## Calculated electron affinity, minimum direct gap, ionisation energy and mean nearest-neighbour distance for films that contain antimony

For 15 films that contain antimony, electron affinity, minimum direct gap, ionisation energy and mean nearest-neighbour distance were calculated with r2SCAN using the unnamed plane-wave code. The results are tabulated below.

| crystal | crystal structure | film | electron affinity (eV) | minimum direct gap (eV) | ionisation energy (eV) | mean nearest-neighbour distance (Å) |
|---|---|---|---|---|---|---|
| Li2TaSbO6(11-20) | R-3 | 5.2 Å | 3.59 | 3.35 | 6.9 | 1.90 |
| Zn7Al7Sb2P5S7(11-20) | – | 13 Å, Sb at the surface | 3.82 | 2.07 | 5.7 | 2.31 |
| Mg2SbN3(100) | Cmc2_1 | 10.3 Å | 3.07 | 2.00 | 5.1 | 1.99 |
| GaInSbAs(11-20) | R3m | 4.4 Å | 3.64 | 1.77 | 5.3 | 2.52 |
| Ga4BSb2As3(11-20) | R3m | 4.0 Å | 3.76 | 1.75 | 5.3 | 2.34 |
| InSb(001) | Pa-3 | 4.0 Å | 3.70 | 1.69 | 5.3 | 2.79 |
| GaAlSb2(110) | I-42d | 13.0 Å | 4.00 | 1.27 | 4.9 | 2.65 |
| GaSb(11-20) | wurtzite | 6.4 Å | 4.43 | 1.19 | 5.2 | 2.64 |
| In6SbAs2P3(10-10) | P31m | 13.0 Å | 3.99 | 1.17 | 5.2 | 2.57 |
| NaSb(001) | P2_1/c | 16.4 Å | 2.52 | 1.08 | 3.5 | 3.04 |
| GaCdSbSe(11-20) | R3m | 19.4 Å | 4.07 | 1.05 | 5.1 | 2.55 |
| Li9Bi2Sb(001) | Immm | 21.0 Å | 3.06 | 1.03 | 4.1 | 2.80 |
| ThSbTe(100) | P4/nmm | 8.8 Å | 3.86 | 0.61 | 4.4 | 3.14 |
| GaIn4Sb5(100) | I-4m2 | 7.0 Å | 4.40 | 0.49 | 4.8 | 2.78 |
| Ga2BiSb(11-20) | R3m | 11.2 Å | 4.08 | 0.32 | 4.4 | 2.67 |

The largest mean nearest-neighbour distance is found for ThSbTe(100) and the smallest mean nearest-neighbour distance for Li2TaSbO6(11-20), at 3.14 Å and 1.90 Å. A larger mean nearest-neighbour distance generally goes with a smaller minimum direct gap in this set. An exception: the mean nearest-neighbour distance of InSb(001) is larger than that of GaCdSbSe(11-20) (2.79 Å against 2.55 Å), whereas its minimum direct gap is larger (1.69 eV against 1.05 eV). NaSb(001) is a further exception: its mean nearest-neighbour distance is larger than that of Ga2BiSb(11-20) (3.04 Å against 2.67 Å), yet its minimum direct gap is larger (1.08 eV against 0.32 eV).